Computed density and lattice parameter a for crystals with the fcc structure

Calculated values of density and lattice parameter a are given below for 7 crystals with the fcc structure. All calculations were performed with r2SCAN+D3(BJ) in VASP.

| crystal | density (g/cm³) | a (Å) |
|---|---|---|
| K | 0.9 | 6.68 |
| Al | 2.9 | 3.97 |
| Sc | 3.0 | 4.62 |
| Cu | 9.4 | 3.56 |
| Tc | 11.4 | 3.84 |
| Re | 21.1 | 3.88 |
| Os | 22.6 | 3.82 |

At the top of the range in lattice parameter a stands K with 6.68 Å. At the bottom stands Cu with 3.56 Å. Where the lattice parameter a is larger, the density is usually lower. Not all crystals follow this pattern. For Re, the lattice parameter a is 3.88 Å and thus larger than the 3.56 Å of Cu, while the density of Re (21.1 g/cm³) is higher than that of Cu (9.4 g/cm³). The crystals Tc and Re have nearly the same lattice parameter a (3.84 Å and 3.88 Å) but clearly different values of density (11.4 g/cm³ and 21.1 g/cm³).